### Calculated band gaps of crystals of three elements

I calculated the band gaps for 8 crystals of three elements with HSE06@PBE, using GPAW, and list the results below. The crystal structures were relaxed beforehand with PBEsol. The mean atomic mass needs no calculation. I derived it from the formula of each crystal.

```
crystal,structure,band gap (eV),mean atomic mass (u)
AlIn5P6,P-4m2,1.68,65.6
Zr3Sn3N8,R-3m,2.97,53.0
Si3CO8,P3m1,7.04,18.7
HfSi2N4,I-42d,4.52,41.5
GaAl3As4,I-42m,2.08,56.3
LiSbTe2,P-3m1,0.96,96.0
Rb3AgBr4,Pm-3m,2.76,85.5
GeSn3Te4,R3m,0.19,117.4
```

Of all entries, Si3CO8 shows the largest band gap (7.04 eV) and GeSn3Te4 the smallest (0.19 eV). On the whole, the mean atomic mass falls as the band gap rises, though not for every pair. Rb3AgBr4 and AlIn5P6 go against this: Rb3AgBr4 has the larger band gap of the two (2.76 eV against 1.68 eV), yet its mean atomic mass is higher (85.5 u against 65.6 u).